Fermi velocity and density of states near the Fermi level for elemental crystals

Calculations with AM05 in Elk supplied the Fermi velocity and density of states near the Fermi level shown here for 18 elemental crystals. Geometries come from an earlier relaxation with PBE.

```
crystal,structure,mean Fermi velocity (×10⁵ m/s),DOS within 0.2 eV of the Fermi level (states/eV per atom)
Bi,Pm-3m,16.354,0.566
Al,fcc,14.263,0.413
In,bcc,14.240,0.485
Sn,Pm-3m,13.063,0.602
Cu,fcc,10.709,0.309
Li,bcc,8.348,0.481
W,bcc,8.007,0.461
Mo,bcc,7.810,0.627
Li,hcp,7.638,0.492
Rb,bcc,7.378,0.899
Ta,bcc,5.896,1.344
Nb,bcc,5.582,1.520
Co,fcc,3.681,1.194
Pt,hcp,3.593,1.983
Fe,fcc,3.531,1.778
Ti,fcc,3.381,1.718
Zr,hcp,3.233,1.038
Ti,bcc,2.979,2.297
```

Across the table, density of states near the Fermi level mostly falls as Fermi velocity increases, so a higher Fermi velocity tends to mean a lower density of states near the Fermi level. For Bi (Fermi velocity 16.354 ×10⁵ m/s, density of states near the Fermi level 0.566 states/eV per atom) and Cu (Fermi velocity 10.709 ×10⁵ m/s, density of states near the Fermi level 0.309 states/eV per atom), the tendency fails: the higher Fermi velocity belongs to Bi, yet its density of states near the Fermi level is higher. Bi has the highest Fermi velocity in the table, at 16.354 ×10⁵ m/s, and Ti (bcc) the lowest, at 2.979 ×10⁵ m/s.